Change in volume per atom and distance to the site's neighbours of point defects in crystals that contain nitrogen from calculation

For 16 point defects in crystals that contain nitrogen, the change in volume per atom and distance to the site's neighbours listed here were calculated with GFN1-xTB, using tblite.

| crystal | crystal structure | defect | change in volume (%) | mean distance to neighbours (Å) |
|---|---|---|---|---|
| Ti4CN3 | Pm-3m | 12.5% Nb | -5.5 | 2.1562 |
| Ti3CN2 | P-3m1 | Sn-doped, cell of 24 atoms | -2.2 | 2.1322 |
| Ti4CN | Cmmm | Mo-doped, cell of 24 atoms | 0.2 | 2.2445 |
| V2CN | P4/mmm | 12.5% B | 0.2 | 2.0786 |
| Ti2N | I4_1/amd | O-doped, cell of 30 atoms | 0.3 | 2.1396 |
| TiVCN | R3m | 14.3% O | 0.3 | 2.0861 |
| B4AsPN2 | P1 | 12.5% C | 0.4 | 1.5518 |
| VN | NiAs type | 5.56% O | 0.6 | 2.0326 |
| HfTi4N5 | R-3m | 6.67% C | 0.7 | 2.0970 |
| TiN | I4/mmm | 12.5% C, −0.75% biaxial strain in the (001) plane | 0.7 | 2.0970 |
| Ti8N5 | P-4m2 | F-doped, cell of 26 atoms | 1.2 | 2.1550 |
| HfTi5N6 | C2/m | C-doped, cell of 24 atoms | 1.3 | 2.1310 |
| Ti4C3N | Pm-3m | P-doped, cell of 32 atoms | 3.6 | 2.3361 |
| B2PN | R3m | Ga-doped, cell of 52 atoms | 3.8 | 1.8559 |
| Ti2CN | R-3m | 14.3% Se | 5.9 | 2.3843 |
| Ti8CN7 | Cmmm | 14.3% P | 9.3 | 2.3013 |

The distance to the site's neighbours ranges from 1.5518 Å for B4AsPN2 with 12.5% C to 2.3843 Å for Ti2CN with 14.3% Se. No clear connection between the change in volume per atom and the distance to the site's neighbours appears in these data. For the 12 crystals that contain titanium, the distance to the site's neighbours averages 2.1884 Å, whereas the other crystals average 1.8797 Å.